Here we collect calculated density and volume per atom for 11 elemental crystals. The calculations used BLYP and were run in the unnamed plane-wave code.

| crystal | density (g/cm³) | volume per atom (Å³) |
|---|---|---|
| Hf (P6_3/mmc) | 12.7 | 23.3 |
| Ni (P6_3/mmc) | 8.5 | 11.4 |
| Cu (bcc) | 8.3 | 12.8 |
| Nb (bcc) | 8.2 | 18.9 |
| Yb (bcc) | 7.9 | 36.4 |
| Ni (Pm-3m) | 7.4 | 13.2 |
| Fe (diamond) | 6.1 | 15.1 |
| La (Pm-3n) | 5.8 | 39.9 |
| Cs (I4_1/amd) | 1.8 | 125.2 |
| Mg (hcp) | 1.7 | 23.6 |
| Rb (C2/c) | 1.4 | 99.3 |

The density and the volume per atom tend to move in opposite directions here: a higher density usually comes with a smaller volume per atom. The trend does not hold for Hf and Ni (Pm-3m). The density is 12.7 g/cm³ for Hf and 7.4 g/cm³ for Ni (Pm-3m), while the volume per atom is 23.3 Å³ and 13.2 Å³ respectively, so the volume per atom of Hf is larger. At first sight it may seem odd that Hf is denser than Ni (Pm-3m) although it has the larger volume per atom. The explanation is that its atoms are heavier on average, 178.49 u against 58.69 u, and density is the mean atomic mass divided by the volume per atom. Looking at the density column, the largest value is 12.7 g/cm³ for Hf and the smallest is 1.4 g/cm³ for Rb.